**Calculated minimum direct gaps for a set of crystals that contain vanadium**

This table gives calculated values of the minimum direct gaps for 7 crystals that contain vanadium. The calculations used HSE03 and were carried out in VASP. The crystal structures used in these calculations had previously been relaxed with PBEsol. The mean atomic mass requires no calculation of the crystal, since it is fixed by the chemical formula.

| crystal | structure | mean atomic mass (u) | minimum direct gap (eV) |
|---|---|---|---|
| VPO5 | C2/c | 23.1 | 2.13 |
| VPO5 | Cc | 23.1 | 3.00 |
| VPO5 | P4/nmm | 23.1 | 3.04 |
| VPO5 | C2/m | 23.1 | 3.31 |
| VPO5 | P4/n | 23.1 | 3.37 |
| VCd2BO6 | R3 | 38.3 | 3.78 |
| Mg2VBO6 | R3 | 20.6 | 4.27 |

The largest minimum direct gap in the table belongs to Mg2VBO6, with 4.27 eV. The smallest minimum direct gap is that of VPO5 (C2/c), with 2.13 eV. The mean atomic mass does not follow the minimum direct gap in any recognizable way across the crystals listed.